**Calculated net spin moment per atom and density of states near the Fermi level of crystals of three elements**

This table collects the net spin moment per atom and density of states near the Fermi level of 14 crystals of three elements. The values come from WC calculations carried out in GPAW. Relaxation of the structures was done separately, with PBEsol, before the present calculations.

| crystal | structure | net moment per atom (μB) | DOS within 0.2 eV of the Fermi level (states/eV per atom) |
|---|---|---|---|
| MoTeO4 | Cmmm | 0.330 | 0.3 |
| MnCdTe2 | P-3m1 | 1.167 | 0.5 |
| MnHgTe2 | P-3m1 | 0.626 | 0.5 |
| MnZnTe2 | R-3m | 0.940 | 0.5 |
| Mn3GaCo4 | P4/mmm | 1.499 | 0.6 |
| NaFeF3 | Cmcm | 0.800 | 0.7 |
| CoNi3B2 | Fmm2 | 0.119 | 0.7 |
| VMnP2 | P-3m1 | 0.291 | 0.7 |
| LiFeSe2 | I4_1/amd | 0.649 | 1.0 |
| FeCoPt2 | Pmmm | 1.366 | 1.0 |
| Fe2CoPt | Pmmm | 1.787 | 1.1 |
| Fe2Co5Pt3 | P3m1 | 1.424 | 1.1 |
| CoPtMo6 | Pm-3 | 0.174 | 1.2 |
| Co5AuSn2 | Amm2 | 0.594 | 1.3 |

No clear relation between net spin moment per atom and density of states near the Fermi level is apparent in this table. The 5 crystals that contain iron have a mean net spin moment per atom of 1.205 μB, against 0.638 μB for the others. Of all entries, Fe2CoPt has the largest net spin moment per atom, at 1.787 μB. CoNi3B2 has the smallest, at 0.119 μB.